# Table of density of states near the Fermi level and Fermi velocity for crystals that contain molybdenum

The table lists density of states near the Fermi level and Fermi velocity for 16 crystals that contain molybdenum, calculated at the PBEsol level with FLEUR MaX-R8.1. Before these calculations, all structures had been relaxed with PBE.

| crystal | DOS within 0.2 eV of the Fermi level (states/eV per atom) | mean Fermi velocity (×10⁵ m/s) |
|---|---|---|
| ZrMoC2 (R-3m) | 0.33 | 4.896 |
| TaMoN2 (P-3m1) | 0.40 | 6.092 |
| MoN (NiAs type) | 0.48 | 6.852 |
| WMoN2 (P-6m2) | 0.54 | 6.212 |
| WMo (Cmme) | 0.55 | 7.214 |
| AlMo (Cmmm) | 0.58 | 6.565 |
| CrMoC (P3m1) | 0.66 | 4.214 |
| HfMoC (P3m1) | 0.67 | 2.135 |
| Ru3Mo (P-6m2) | 0.97 | 4.663 |
| Co3Mo (Cu3Au type) | 1.01 | 2.193 |
| IrMo2 (fluorite) | 1.03 | 3.646 |
| HfMo (Cmmm) | 1.07 | 5.299 |
| Al2Mo (antifluorite) | 1.16 | 3.576 |
| TiMo (Cmmm) | 1.21 | 4.423 |
| NiMo (P4/nmm) | 1.25 | 2.136 |
| RuMo (CsCl type) | 2.12 | 3.138 |

The Fermi velocity tends to run against the density of states near the Fermi level: a higher density of states near the Fermi level usually comes with a lower Fermi velocity. TiMo and HfMoC go against this tendency: TiMo has the higher density of states near the Fermi level (1.21 states/eV per atom against 0.67 states/eV per atom), yet its Fermi velocity is higher (4.423 ×10⁵ m/s against 2.135 ×10⁵ m/s).

The density of states near the Fermi level barely separates CrMoC (0.66 states/eV per atom) from HfMoC (0.67 states/eV per atom). The Fermi velocity does: 4.214 ×10⁵ m/s against 2.135 ×10⁵ m/s. Averaged over the 3 crystals that contain nitrogen, the density of states near the Fermi level is 0.47 states/eV per atom, compared with 0.97 states/eV per atom for the rest.